## Minimum direct gaps of crystals that contain strontium

We calculated the minimum direct gaps for 12 crystals that contain strontium, using PBE in CP2K 2026.2, and collected the results in the table that follows. The mean atomic mass isn't a result of the calculations. It follows directly from the formula.

| crystal | mean atomic mass (u) | minimum direct gap (eV) |
|---|---|---|
| Sr2Si (antifluorite) | 67.78 | 0.43 |
| NaSrP (P-62m) | 47.19 | 1.24 |
| Sr2ZrPbO6 (Pmm2) | 56.97 | 1.29 |
| Rb2SrSnBr6 (P2_1/c) | 85.67 | 1.74 |
| SrTiO3 (Imma) | 36.70 | 1.89 |
| Sr3TiSnO7 (I4mm) | 45.12 | 2.21 |
| SrZrTiPbO6 (F-43m) | 52.99 | 2.41 |
| Sr4Se3S (R-3m) | 77.43 | 2.89 |
| Sr2ZrSnO6 (Fm-3m) | 48.12 | 3.75 |
| SrZrO3 (R3m) | 45.37 | 3.86 |
| SrHfO3 (Pnma) | 62.82 | 4.24 |
| Rb2BaSrBr6 (P2_1/c) | 87.53 | 4.34 |

Sorting by mean atomic mass leaves the minimum direct gaps scattered, so for this set there is no clear link between them. Of all the crystals here, the minimum direct gap is largest for Rb2BaSrBr6 (4.34 eV) and smallest for Sr2Si (0.43 eV). The mean atomic mass of Sr3TiSnO7 is 45.12 u and that of SrZrO3 is 45.37 u, about the same. Their minimum direct gaps, though, come out quite different: 2.21 eV and 3.86 eV.